This section reports band gap and effective hole mass of 11 crystals of four elements, computed with PBE in SIESTA 5.4.2. Unlike the other columns, the mean atomic mass is obtained from the formula and not computed. The results say nothing about whether every crystal listed can be produced. Some of them exist only on paper.

| crystal | structure | band gap (eV) | mean atomic mass (u) | hole mass (mₑ) |
|---|---|---|---|---|
| LaMg2SbO6 | R-3 | 2.84 | 40.5 | 2.241 |
| HfAl2PbO6 | R32 | 2.38 | 53.6 | 1.345 |
| ZrSi2SnO8 | I-4m2 | 2.33 | 32.8 | 2.243 |
| Ba3HfTi2O9 | P4mm | 1.73 | 55.3 | 1.216 |
| La2HgSnO6 | R-3 | 1.63 | 69.3 | 1.657 |
| HfSiGe4N8 | R3m | 1.32 | 43.5 | 0.817 |
| ZrWN2O2 | Cm | 1.25 | 55.8 | 0.869 |
| KSiSn2P3 | Pmc2_1 | 1.09 | 56.8 | 1.943 |
| YSc2In2N5 | Immm | 1.01 | 47.8 | 0.466 |
| CsLu2AsC | P4mm | 0.76 | 114.0 | 0.659 |
| Al4GaSbP4 | Cm | 0.67 | 42.3 | 0.341 |

In general, the effective hole mass is larger where the band gap is larger. The relation is a tendency, not a rule. The tendency does not hold for Ba3HfTi2O9 compared with KSiSn2P3. With a larger band gap (1.73 eV, against 1.09 eV for KSiSn2P3), Ba3HfTi2O9 has a smaller effective hole mass, 1.216 mₑ against 1.943 mₑ. At the upper end of the effective hole mass range is ZrSi2SnO8 with 2.243 mₑ. At the lower end is Al4GaSbP4 with 0.341 mₑ.